## Band gap and effective electron mass calculated for crystals that contain titanium

The 6 crystals that contain titanium in the table below were treated with PBE in VASP, and their calculated band gap and effective electron mass are listed. The crystal structures used in these calculations had previously been relaxed with PBEsol. Mean atomic masses were computed from the chemical formulae and do not depend on the calculations.

```
crystal	structure	band gap (eV)	mean atomic mass (u)	electron mass (mₑ)
ZrTiO4	P2_1/m	3.104	33.85	1.28
Zr3TiO8	I-42m	3.400	37.46	2.80
TiNiSi	half-Heusler	0.765	44.88	0.87
TiSnPb2O6	I4mm	2.510	67.70	0.33
ZrHf2TiO8	C222	3.029	52.01	0.89
Na2TiO3	C2/c	3.371	23.64	2.70
```

In general, the band gap tends to be larger where the effective electron mass is larger. The comparison of TiNiSi with TiSnPb2O6 runs counter to this trend. Although TiNiSi has the larger effective electron mass of the two (0.87 mₑ against 0.33 mₑ), its band gap is smaller (0.765 eV against 2.510 eV). The largest effective electron mass in the table is that of Zr3TiO8 (2.80 mₑ), and the smallest is that of TiSnPb2O6 (0.33 mₑ). The band gaps obtained with PBE generally underestimate those found by experiment.